This memo covers 14 crystals that contain selenium. Their band gap, density and mean nearest-neighbour distance come from PBEsol+D3(BJ)-ATM calculations run in the unnamed plane-wave code and are given in the table that follows. Unlike the other columns, the mean atomic mass needs no calculation, since the formula alone determines it.

```
crystal       structure  band gap (eV)  density (g/cm³)  mean atomic mass (u)  mean nearest-neighbour distance (Å)
WSeS                R3m          0.660             9.26                 98.29                               2.4327
VPtSe3S            P3m1          0.000             7.72                 85.83                               2.4461
WMoSe2S2          P-6m2          0.648             7.86                 83.64                               2.4479
TiPtSe3S           P3m1          0.000             7.42                 85.32                               2.4715
MoSe2          P6_3/mmc          0.569             7.49                 84.63                               2.5051
WSe2           P6_3/mmc          0.710            10.01                113.93                               2.5135
GaInSe2           P-6m2          0.510             5.60                 85.62                               2.5240
AlGaIn2Se6        P-6m2          0.000             5.62                 80.02                               2.5406
Hf4Se3S5             Cm          0.246             7.17                 92.60                               2.5423
TaSe2          P6_3/mmc          0.000             9.23                112.96                               2.5704
NbSe2          P6_3/mmc          0.000             6.86                 83.62                               2.5715
InAgSe2           I-42d          0.000             5.96                 95.16                               2.5806
HgSe        zinc blende          0.000             8.28                139.78                               2.6312
Mg4TeSe3          Pm-3m          1.256             4.58                 57.72                               2.7562
```

In most rows, a higher density is paired with a higher mean atomic mass. Treat this as a tendency, not a rule. A counterexample: WMoSe2S2 (density 7.86 g/cm³, mean atomic mass 83.64 u) and InAgSe2 (density 5.96 g/cm³, mean atomic mass 95.16 u). The density of WMoSe2S2 is higher, yet its mean atomic mass is lower. Why is InAgSe2 less dense than WMoSe2S2 when its atoms are heavier? They are spread out more, at 26.515 Å³ per atom compared with 17.673 Å³, and with density being mean atomic mass over volume per atom, the volume difference wins. The highest density in the table belongs to WSe2, and the lowest density belongs to Mg4TeSe3.